Computed volume per atom and density of crystals of space group R3m that contain sulfur

The table below lists volume per atom and density for 7 crystals of space group R3m that contain sulfur, all calculated with r2SCAN in VASP.

| crystal | volume per atom (Å³) | density (g/cm³) |
|---|---|---|
| Hg5Se4S | 28.966 | 7.744 |
| Hg7Se3S4 | 27.642 | 7.592 |
| AuSbS2 | 24.892 | 6.385 |
| NbAg3Te3S | 31.417 | 5.493 |
| Cd7Se3S4 | 26.892 | 5.081 |
| Zn7Se3S4 | 20.872 | 4.676 |
| AlAgSeS | 23.432 | 4.356 |

There is a clear tendency in the table for a larger volume per atom to come with a higher density. The tendency does not hold for NbAg3Te3S and Hg7Se3S4. The volume per atom is 31.417 Å³ for NbAg3Te3S and 27.642 Å³ for Hg7Se3S4, while the density is 5.493 g/cm³ and 7.592 g/cm³ respectively, so the density of NbAg3Te3S is lower. A useful relation: density equals mean atomic mass over volume per atom. If the mass is in u and the volume in Å³, the factor 1.6605 converts the ratio to g/cm³.